Crystals of two elements compared by density and volume per atom

Here are 14 crystals of two elements, with their density and volume per atom as calculated with PBEsol using GPAW. Of all the numbers in the table, only the mean atomic mass is fixed by the formula instead of calculated.

| crystal | density (g/cm³) | volume per atom (Å³) | mean atomic mass (u) |
|---|---|---|---|
| SrLa (WC type) | 4.54 | 41.4 | 113.3 |
| GePb5 (P3m1) | 8.17 | 37.6 | 184.8 |
| GaSe (I4/mcm) | 5.57 | 22.2 | 74.3 |
| SiGe3 (Imm2) | 4.61 | 22.1 | 61.5 |
| Si7Sn (P-43m) | 3.03 | 21.6 | 39.4 |
| TiO2 (P3_221) | 2.24 | 19.7 | 26.6 |
| SrZn5 (P6/mmm) | 6.47 | 17.7 | 69.1 |
| TiS2 (fluorite) | 3.60 | 17.2 | 37.3 |
| WMo (CsCl type) | 14.99 | 15.5 | 139.9 |
| BiO2 (P4_2/mnm) | 8.72 | 15.3 | 80.3 |
| AlPt3 (Cu3Au type) | 17.45 | 14.6 | 153.1 |
| SrNi5 (P6/mmm) | 7.60 | 13.9 | 63.5 |
| SiC (zinc blende) | 3.20 | 10.4 | 20.0 |
| WC (WC type) | 15.81 | 10.3 | 97.9 |

Looking at density alone, AlPt3 leads with 17.45 g/cm³, and TiO2 trails with 2.24 g/cm³. As a rule, mean atomic mass and density rise together in this table.

SrLa and SrNi5 go against this tendency. SrLa has the higher mean atomic mass (113.3 u against 63.5 u), yet its density is lower than that of SrNi5: 4.54 g/cm³ compared with 7.60 g/cm³. Although the atoms of SrLa are heavier, it is the less dense of the two, because they take up more room: 41.4 Å³ per atom against 13.9 Å³ for SrNi5. Split the table in two. The 3 crystals that contain silicon average 3.61 g/cm³ in density, the remainder 8.65 g/cm³.